Here you will find 9 crystals that contain antimony with their elastic constant C12, Poisson's ratio and band gap, each value calculated using PBE as implemented in GPAW.

<table>
<tr><th>crystal</th><th>structure</th><th>C12 (GPa)</th><th>Poisson's ratio</th><th>band gap (eV)</th></tr>
<tr><td>TaRuSb</td><td>half-Heusler</td><td>132</td><td>0.324</td><td>0.6</td></tr>
<tr><td>VRuSb</td><td>half-Heusler</td><td>127</td><td>0.365</td><td>0.2</td></tr>
<tr><td>NbRuSb</td><td>half-Heusler</td><td>125</td><td>0.327</td><td>0.4</td></tr>
<tr><td>Ga3SbS4</td><td>I4/mmm</td><td>45</td><td>0.334</td><td>0.0</td></tr>
<tr><td>LiMgSb</td><td>half-Heusler</td><td>34</td><td>0.313</td><td>0.0</td></tr>
<tr><td>ZnSnSb2</td><td>I-42d</td><td>31</td><td>0.269</td><td>0.0</td></tr>
<tr><td>Ga2InSb3</td><td>P6_3mc</td><td>29</td><td>0.266</td><td>0.0</td></tr>
<tr><td>Li3Sb</td><td>P6_3/mmc</td><td>16</td><td>0.177</td><td>0.5</td></tr>
<tr><td>LaSb</td><td>rock salt</td><td>15</td><td>0.264</td><td>0.0</td></tr>
</table>

The elastic constant C12 spans a range from 15 GPa for LaSb up to 132 GPa for TaRuSb, which mark the lowest and highest values in the set. The elastic constant C12 mostly follows the Poisson's ratio. Crystals whose Poisson's ratio is higher generally show a higher elastic constant C12. There are exceptions, Ga3SbS4 among them. Its Poisson's ratio (0.334) is higher than that of TaRuSb (0.324), while its elastic constant C12 (45 GPa) is lower than that of TaRuSb (132 GPa). The 3 crystals that contain ruthenium have a mean elastic constant C12 of 128 GPa. The others average 28 GPa. The series VRuSb 127 GPa, NbRuSb 125 GPa, TaRuSb 132 GPa replaces one element by the next one down its group each time. The elastic constant C12 does not change in one direction throughout.